Computed work function, density of states near the Fermi level and surface energy of films that contain selenium

GPAW calculations at the PBEsol level provide the work function, density of states near the Fermi level and surface energy listed here for 11 films that contain selenium.

| crystal | crystal structure | film | work function (eV) | DOS within 0.2 eV of the Fermi level (states/eV per atom) | surface energy (J/m²) |
|---|---|---|---|---|---|
| Zr2SeC(11-20) | R-3m | 6.9 Å | 3.50 | 0.532 | 2.066 |
| MnSe(001) | rock salt | 7.9 Å | 4.35 | 0.406 | 0.436 |
| In3TeSeS(11-20) | P3m1 | 6.2 Å | 4.38 | 0.192 | 0.323 |
| NiCuTeSe(11-20) | R3m | 7.3 Å | 4.77 | 0.527 | 0.334 |
| InAgSe2(100) | P4/nmm | 5.9 Å | 4.78 | 0.593 | 0.562 |
| MnSe2(001) | Pa-3 | 11.6 Å | 4.79 | 0.703 | 0.772 |
| CoSe(10-10) | NiAs type | 6.2 Å | 4.99 | 0.993 | 0.597 |
| CuSe2(100) | Pnnm | 7.5 Å | 5.00 | 0.598 | 0.581 |
| NiCuSe2S2(110) | P2/m | 11.6 Å | 5.01 | 0.582 | 0.301 |
| MnZnSe2(10-10) | P-3m1 | 13.0 Å | 5.04 | 0.317 | 0.495 |
| TlCu2Se2(101) | I4/mmm | 11.0 Å | 5.22 | 0.438 | 0.400 |

Across the table, knowing the work function of a crystal says little about its surface energy.